## Band gap and volume per atom for a set of crystals that contain zinc

The table below lists the band gap and volume per atom of 11 crystals that contain zinc, calculated with r2SCAN in VASP. Keep in mind that the mean atomic mass is given by the formula. It is not an output of the calculations.

| crystal | mean atomic mass (u) | band gap (eV) | volume per atom (Å³) |
|---|---|---|---|
| MgZnO2 (C2/m) | 30.4 | 2.932 | 9.51 |
| ZnWN2 (P6_3/mmc) | 69.3 | 0.479 | 9.89 |
| ZnNi (CsCl type) | 62.0 | 0.000 | 11.62 |
| Mg3ZnCd2O6 (Pm) | 38.3 | 1.371 | 13.24 |
| Zn3Al5 (P2/m) | 41.4 | 0.000 | 15.46 |
| MgZn2 (C2/c) | 51.7 | 0.000 | 16.25 |
| ScZn (CsCl type) | 55.2 | 0.000 | 18.54 |
| Zn2TeSe (P4/mmm) | 84.3 | 0.000 | 21.26 |
| ZnIn2SnP4 (I-42m) | 67.2 | 1.090 | 24.13 |
| MgZnTe2 (P-31m) | 86.2 | 0.000 | 25.06 |
| Zn3Te2S (P3m1) | 80.6 | 0.850 | 25.46 |

In most cases, the crystals whose mean atomic mass is higher are also those whose volume per atom is larger. ZnWN2 and MgZn2 go against this tendency. The mean atomic mass is 69.3 u for ZnWN2 and 51.7 u for MgZn2, so it is higher for ZnWN2, but the volume per atom of ZnWN2 is smaller: 9.89 Å³ compared with 16.25 Å³.

If you split the table into the 3 crystals that contain tellurium and the rest, the mean volume per atom is 23.93 Å³ for the first group and 14.83 Å³ for the second. Of all crystals in the table, Zn3Te2S has the largest volume per atom (25.46 Å³), and MgZnO2 has the smallest volume per atom (9.51 Å³).